For 7 crystals of three elements, this entry gives maximum atomic spin moment, density of states near the Fermi level and Fermi velocity as obtained from PBE calculations in VASP 6.6.1.

| crystal | structure | max. spin moment of an atom (μB) | DOS within 0.2 eV of the Fermi level (states/eV per atom) | mean Fermi velocity (×10⁵ m/s) |
|---|---|---|---|---|
| MnAl2W | P4/mmm | 2.7 | 0.62 | 3.56 |
| Fe2NiAu | P2/m | 2.8 | 0.87 | 3.36 |
| LiErHg2 | Heusler | 2.5 | 1.80 | 2.63 |
| NaVSe2 | R-3m | 2.0 | 1.12 | 0.87 |
| MnGaPt2 | Heusler | 3.8 | 0.51 | 6.30 |
| CoAg2Pb | Heusler | 1.6 | 1.76 | 1.65 |
| CoCu2Ag | C2/m | 1.6 | 0.86 | 2.98 |

In most cases, a crystal whose Fermi velocity is higher also has a larger maximum atomic spin moment. Against the trend, CoCu2Ag combines a higher Fermi velocity than NaVSe2 (2.98 ×10⁵ m/s versus 0.87 ×10⁵ m/s) with a smaller maximum atomic spin moment (1.6 μB versus 2.0 μB).